Calculated minimum direct gap and ionisation energy for films with (001) faces

These 9 films with (001) faces are listed with their minimum direct gap and ionisation energy, which we calculated with PBEsol in Quantum ESPRESSO. The crystal structures were relaxed beforehand with PBE, a different method from the one used here.

```
crystal      crystal structure    film  minimum direct gap (eV)  ionisation energy (eV)
TiS2(001)                Fd-3m   9.8 Å                    0.147                   5.956
SnSe(001)            rock salt  12.0 Å                    0.448                   4.231
CdSe2(001)                Pa-3  13.5 Å                    0.760                   4.976
KNaTe(001)                Pnma  14.1 Å                    1.797                   3.575
ZrO2(001)             I4_1/amd  10.8 Å                    3.227                   5.992
HfSiO4(001)             P2_1/c  10.0 Å                    3.327                   5.882
SiO2(001)             P4_12_12   8.9 Å                    3.553                   8.164
KF(001)              rock salt  16.3 Å                    5.289                   6.030
MgF2(001)               rutile  10.8 Å                    6.045                   7.881
```

On the whole, the crystals with a higher ionisation energy are also the ones with a larger minimum direct gap. The trend fails for TiS2(001) and KNaTe(001). TiS2(001) leads in ionisation energy, 5.956 eV to 3.575 eV, and yet its minimum direct gap of 0.147 eV is smaller than the 1.797 eV of KNaTe(001).